Maximum shift of a host atom, outward shift of the neighbours and density of states near the Fermi level of point defects in crystals that contain tin

Listed here are 7 point defects in crystals that contain tin with their maximum shift of a host atom, outward shift of the neighbours and density of states near the Fermi level, all calculated at the PBEsol level using VASP.

| crystal | crystal structure | defect | max. shift of a host atom (Å) | mean outward shift of neighbours (Å) | DOS within 0.4 eV of the Fermi level (states/eV per atom) |
|---|---|---|---|---|---|
| Hf2SnC | P6_3/mmc | Hf-on-Sn antisite, cell of 32 atoms | 0.042 | 0.009 | 0.44 |
| FeRu2Sn | Heusler | Fe-on-Ru antisite, cell of 32 atoms | 0.056 | -0.040 | 0.75 |
| HfSnTe2S2 | Imma | Sn-on-Hf antisite, cell of 24 atoms | 0.088 | 0.086 | 0.34 |
| Ni3Sn | Cu3Au type | Sn-on-Ni antisite, cell of 32 atoms | 0.175 | 0.061 | 0.55 |
| SnGeSiC | R3m | Sn-on-Si antisite, cell of 28 atoms | 0.223 | 0.168 | 0.08 |
| Li2CdGe2Sn | R3m | Cd vacancy, cell of 23 atoms | 0.286 | -0.049 | 0.24 |
| Si3Ge2SnC2 | R3m | Ge vacancy (3-fold site), cell of 31 atoms | 0.491 | -0.468 | 0.20 |

In most cases a crystal with a larger maximum shift of a host atom has a lower density of states near the Fermi level. Not every pair fits. The Fe-on-Ru antisite in FeRu2Sn has a maximum shift of a host atom of 0.056 Å and the Hf-on-Sn antisite in Hf2SnC one of 0.042 Å, yet the density of states near the Fermi level of the Fe-on-Ru antisite in FeRu2Sn (0.75 states/eV per atom) is higher than that of the Hf-on-Sn antisite in Hf2SnC (0.44 states/eV per atom). Of the crystals listed, 3 contain germanium. Their mean density of states near the Fermi level is 0.17 states/eV per atom, compared with 0.52 states/eV per atom for the rest. At the top end, the Fe-on-Ru antisite in FeRu2Sn reaches a density of states near the Fermi level of 0.75 states/eV per atom, and at the bottom end the Sn-on-Si antisite in SnGeSiC has 0.08 states/eV per atom.